**Computed minimum direct gaps for a set of crystals of three elements**

The following table collects minimum direct gaps for 17 crystals of three elements. These are calculated values, obtained with r2SCAN using VASP. These calculations start from structures that had been relaxed with PBEsol, not with the method used for the values themselves. We should keep in mind that the mean atomic mass is taken from the formula. It is not a calculated result.

```
crystal              minimum direct gap (eV)  mean atomic mass (u)
As4N3F3 (C2/m)                          0.89                    40
KClO3 (Pnma)                            6.08                    25
Sc3NO3 (R-3m)                           2.32                    28
Ta2Cd2O7 (Fd-3m)                        3.06                    64
Al5InN6 (C2/m)                          4.13                    28
AlGaS3 (C2/m)                           1.26                    39
PbZrO3 (P4mm)                           3.04                    69
Li8TiO6 (R-3)                           3.99                    13
BPSe4 (I-4)                             1.83                    60
GaInAs2 (P-4m2)                         0.33                    84
Zn2Al2O5 (P6_3/mmc)                     2.67                    29
BaLiBi (P-6m2)                          0.71                   118
VInO4 (Cmmm)                            0.89                    38
NbAlO4 (P2_1)                           3.14                    31
MgCd4Te5 (I-4m2)                        1.55                   111
LaAlO3 (P3m1)                           3.36                    43
SnPb4S5 (R-3m)                          0.28                   111
```

The minimum direct gap of KClO3, 6.08 eV, is the largest in the table, while that of SnPb4S5, 0.28 eV, is the smallest. The minimum direct gap and the mean atomic mass tend to move in opposite directions: where the minimum direct gap is larger, the mean atomic mass is mostly lower. We should not read too much into this tendency. For PbZrO3 the minimum direct gap is 3.04 eV and for VInO4 it is 0.89 eV, so PbZrO3 has the larger minimum direct gap. Its mean atomic mass, however, is higher, at 69 u against 38 u. The 9 crystals that contain oxygen have a mean minimum direct gap of 3.17 eV, while the others average 1.37 eV.